**Volume per atom and density of crystals that contain tin**

The table lists the volume per atom and density of 8 crystals that contain tin, as calculated with r2SCAN in GPAW. No calculation is required for the mean atomic mass, which is determined by the formula.

```
crystal	volume per atom (Å³)	mean atomic mass (u)	density (g/cm³)
Si3SnC4 (P-43m)	11.623	31.4	4.48
HfSn3S8 (R-3m)	23.590	65.9	4.64
SnSb (zinc blende)	39.563	120.2	5.05
Sc2CuSn (F-43m)	19.908	68.0	5.68
Ge2SnC3 (P3m1)	13.637	50.0	6.09
SnAs (rock salt)	23.695	96.8	6.78
V12AlSn3 (Pmmm)	14.845	62.2	6.95
SnPb2C (P3m1)	25.898	136.3	8.74
```

Where the mean atomic mass is higher, the volume per atom is, as a rule, larger too. An exception is formed by Sc2CuSn and HfSn3S8: the mean atomic mass of Sc2CuSn (68.0 u) is higher than that of HfSn3S8 (65.9 u), yet its volume per atom (19.908 Å³) is smaller than that of HfSn3S8 (23.590 Å³). The largest volume per atom in the table is found for SnSb (39.563 Å³), the smallest for Si3SnC4 (11.623 Å³).